Calculations with PBEsol in GPAW 26.7.0 give the mean nearest-neighbour distance, surface energy and density of states near the Fermi level of the 10 films with (010) faces listed here.

```
crystal        crystal structure    film  mean nearest-neighbour distance (Å)  surface energy (J/m²)  DOS within 0.2 eV of the Fermi level (states/eV per atom)
ReW3(010)                   Immm   6.6 Å                                 2.66                    3.5                                                      0.801
CrFeB2(010)               Pmc2_1  12.2 Å                                 1.93                    3.7                                                      0.710
HfNiSiGe(010)             P2_1/m   7.3 Å                                 2.39                    1.9                                                      0.707
Ca2GeSn(010)                Amm2   9.3 Å                                 2.87                    1.0                                                      0.663
Al2CoPt(010)              Pmc2_1   5.2 Å                                 2.41                    1.9                                                      0.651
HfSi(010)                   Pnma   3.8 Å                                 2.57                    2.2                                                      0.648
PtSi(010)                   Pnma   3.6 Å                                 2.43                    1.4                                                      0.627
PdPt5Ge3(010)               Amm2   5.8 Å                                 2.47                    1.6                                                      0.530
WMoO4(010)                  Cmmm  14.0 Å                                 1.94                    1.5                                                      0.345
Cu2GeSe3(010)               Imm2  11.7 Å                                 2.34                    0.3                                                      0.132
```

The density of states near the Fermi level ranges from 0.132 states/eV per atom for Cu2GeSe3(010) to 0.801 states/eV per atom for ReW3(010). There is a tendency for a higher density of states near the Fermi level to go with a higher surface energy.

Ca2GeSn(010) and PdPt5Ge3(010) go against this tendency. The density of states near the Fermi level of Ca2GeSn(010) is higher (0.663 states/eV per atom against 0.530 states/eV per atom), while its surface energy is lower: 1.0 J/m² against 1.6 J/m². For CrFeB2(010) the density of states near the Fermi level is 0.710 states/eV per atom and for HfNiSiGe(010) it is 0.707 states/eV per atom, almost the same. Their surface energy, at 3.7 J/m² and 1.9 J/m², is clearly different.